Below are 10 crystals that contain nitrogen. The columns give their volume per atom and band gap. These values come from LDA calculations in CP2K. The mean atomic mass is not a calculated result. It follows from the formula.

\begin{tabular}{lrrrr}
\hline
crystal & structure & volume per atom (Å³) & band gap (eV) & mean atomic mass (u) \\
\hline
InAlN2 & P-4m2 & 12.514 & 1.3 & 42.5 \\
Sc2AlB3N6 & P3m1 & 10.259 & 0.0 & 19.4 \\
Ga2B2SbN3 & Pmm2 & 14.370 & 0.0 & 40.6 \\
Al2Ga2SbN3 & Pm & 14.058 & 0.0 & 44.6 \\
MgGeSn2N4 & I-4 & 13.990 & 0.0 & 48.8 \\
Ga2BiN3 & P3m1 & 13.684 & 0.0 & 65.1 \\
ScBN2 & P-3m1 & 9.404 & 0.0 & 20.9 \\
MgCN2 & R-3m & 10.638 & 3.7 & 16.1 \\
In5As3N2 & C2 & 21.750 & 0.0 & 82.7 \\
B2AsN & Pm & 9.840 & 0.0 & 27.6 \\
\hline
\end{tabular}

The volume per atom mostly grows with the mean atomic mass. A few crystals may break this pattern. Ga2BiN3 and Ga2B2SbN3 go against this tendency. Ga2BiN3 has the higher mean atomic mass, 65.1 u against 40.6 u. Yet its volume per atom is smaller, 13.684 Å³ against 14.370 Å³.

Another exception follows from ScBN2 and MgCN2. For ScBN2, the mean atomic mass is 20.9 u. For MgCN2, it is 16.1 u. So ScBN2 has the higher mean atomic mass. The volume per atom of ScBN2, however, is smaller: 9.404 Å³ against 10.638 Å³. The largest volume per atom belongs to In5As3N2, with 21.750 Å³. The smallest belongs to ScBN2, with 9.404 Å³. The mean volume per atom is 10.968 Å³ for the 4 crystals that contain boron. It is 14.439 Å³ for the others. Not all of these crystals are known to be makeable. Calculations like these cannot decide that. Some exist only on paper.